# Calculated mean nearest-neighbour distance and degree of spin polarisation near the Fermi level for a set of crystals that contain silicon

Calculations with Quantum ESPRESSO at the PBE level supply the mean nearest-neighbour distance and degree of spin polarisation near the Fermi level of the 18 crystals that contain silicon assembled in the table. Mean atomic masses are included for reference and follow from the formulas rather than from any calculation.

| crystal | mean nearest-neighbour distance (Å) | degree of spin polarisation (%) | mean atomic mass (u) |
|---|---|---|---|
| Ru3Si (Fm-3m) | 2.61 | 9.6 | 82.8 |
| Mn2GaAg4Si (R-3m) | 2.76 | 15.1 | 79.9 |
| LaCoSi (P4/nmm) | 2.57 | 36.4 | 75.3 |
| La2MnCoSi2 (P-4m2) | 2.58 | 38.3 | 74.6 |
| YFe2ReSi2 (Cmmm) | 2.50 | 29.3 | 73.8 |
| FeRu2Si (Heusler) | 2.56 | 58.6 | 71.5 |
| CoPtRu2Si4 (Pm) | 2.38 | 22.3 | 71.1 |
| CrWSiN (Pmm2) | 2.17 | 21.6 | 69.5 |
| Co7SiGe (P3m1) | 2.37 | 61.2 | 57.0 |
| Fe6SiGe (P4/mmm) | 2.53 | 58.7 | 54.5 |
| MnCo2Si (Heusler) | 2.44 | 99.8 | 50.2 |
| VCo2Si (Heusler) | 2.46 | 63.0 | 49.2 |
| CoNiSi (P3m1) | 2.33 | 9.6 | 48.6 |
| La2NiSiO6 (P4/mmm) | 1.99 | 58.9 | 46.1 |
| CoSi (CsCl type) | 2.41 | 56.1 | 43.5 |
| Mn3CoSi4 (R3) | 2.28 | 23.4 | 42.0 |
| MnCrSi2 (P2_1) | 2.31 | 0.1 | 40.8 |
| TiSiN (I4_1md) | 1.95 | 14.5 | 30.0 |

MnCrSi2 has the lowest degree of spin polarisation near the Fermi level in the table, 0.1 %, whereas that of MnCo2Si, 99.8 %, is the highest. The mean nearest-neighbour distances do not follow the degrees of spin polarisation near the Fermi level in any recognisable way across these crystals. The comparison of FeRu2Si and La2NiSiO6 is instructive: their degrees of spin polarisation near the Fermi level, 58.6 % and 58.9 %, nearly coincide, yet their mean nearest-neighbour distances of 2.56 Å and 1.99 Å are clearly apart.